Crystals that contain tin: mean nearest-neighbour distance, formation energy and density

The values in the table are computed ones: the mean nearest-neighbour distance, formation energy and density of 10 crystals that contain tin, from AM05 runs in SIESTA.

| crystal | structure | mean nearest-neighbour distance (Å) | formation energy (eV/atom) | density (g/cm³) |
|---|---|---|---|---|
| LaNbSn2O6 | C2/m | 2.093 | -2.250 | 6.0 |
| SrCaSn2O6 | P4/mmm | 2.200 | -2.193 | 5.7 |
| MgZnSnO4 | Imma | 2.028 | -1.914 | 5.6 |
| Cd2SiSnO6 | R3 | 1.926 | -1.599 | 6.7 |
| Ba6GeSnO2 | Fm-3m | 2.921 | -1.493 | 5.5 |
| Ca3SnS | Pm-3m | 2.841 | -1.186 | 3.1 |
| Y4Al2Si4SnPb | P-1 | 2.764 | -0.551 | 5.6 |
| Sn2SeS | R-3m | 2.931 | -0.465 | 5.6 |
| CaTl2Sn | P4/mmm | 3.349 | -0.333 | 8.6 |
| ZnSnSb2 | I-42d | 2.704 | 0.035 | 5.6 |

Most crystals with a larger mean nearest-neighbour distance also show a higher formation energy, but this holds as a tendency rather than a rule. Compare Ba6GeSnO2 with ZnSnSb2. Although Ba6GeSnO2 has a larger mean nearest-neighbour distance (2.921 Å versus 2.704 Å), its formation energy is lower (-1.493 eV/atom versus 0.035 eV/atom). We see the same kind of deviation for LaNbSn2O6 relative to Cd2SiSnO6. Its mean nearest-neighbour distance is larger (2.093 Å, compared with 1.926 Å for Cd2SiSnO6), and still its formation energy is lower, at -2.250 eV/atom as opposed to -1.599 eV/atom. The 5 crystals that contain oxygen have a mean formation energy of -1.890 eV/atom, the others one of -0.500 eV/atom. Among these crystals, LaNbSn2O6 has the lowest formation energy, -2.250 eV/atom, while ZnSnSb2 has the highest formation energy, 0.035 eV/atom.